### A comparison of mean nearest-neighbour distance and density in crystals of space group Pm

Calculations with CHGNet 0.3.0 in the chgnet package provided the mean nearest-neighbour distance and density of 18 crystals of space group Pm, which are presented in the following table. The mean atomic mass requires no calculation of the kind reported here, since it is fixed by the chemical formula.

\begin{tabular}{lrrr}
\hline
crystal & mean atomic mass (u) & mean nearest-neighbour distance (Å) & density (g/cm³) \\
\hline
MgZn3O4 & 35.56 & 2.00 & 4.776 \\
SiGe5N8 & 35.95 & 1.82 & 4.816 \\
NaLaZn2Cd2P4 & 64.14 & 2.64 & 4.875 \\
MgCdCu4Si2Se8 & 67.43 & 2.39 & 4.894 \\
WSiO5 & 41.70 & 1.74 & 5.062 \\
ZnCd3Se4 & 89.81 & 2.59 & 5.287 \\
BaTiO3 & 46.64 & 2.06 & 5.701 \\
TiV2WO8 & 38.47 & 1.92 & 5.774 \\
ScIn3N4 & 55.68 & 2.15 & 5.853 \\
HfMoO5 & 50.63 & 1.91 & 5.940 \\
AlGaIn2N4 & 47.80 & 1.98 & 5.944 \\
WSnO5 & 54.65 & 1.93 & 6.408 \\
HfWSi2O8 & 45.54 & 1.88 & 7.431 \\
Ni3PtSi4 & 60.44 & 2.33 & 7.728 \\
ZrNb3CN3 & 53.00 & 2.22 & 7.747 \\
TaSiC2 & 58.26 & 1.95 & 7.948 \\
NiPdIr2Si4 & 82.74 & 2.38 & 9.728 \\
Pd2Pt2Si3Ge & 94.99 & 2.46 & 10.030 \\
\hline
\end{tabular}

With a mean nearest-neighbour distance of 2.64 Å, NaLaZn2Cd2P4 stands at the top of the set. WSiO5 stands at the bottom, with 1.74 Å. In the majority of cases, the crystals of larger mean nearest-neighbour distance are also those of higher mean atomic mass. MgZn3O4 and HfMoO5 go against this tendency. MgZn3O4 has the larger mean nearest-neighbour distance of the two (2.00 Å against 1.91 Å). Yet its mean atomic mass is lower: 35.56 u against 50.63 u.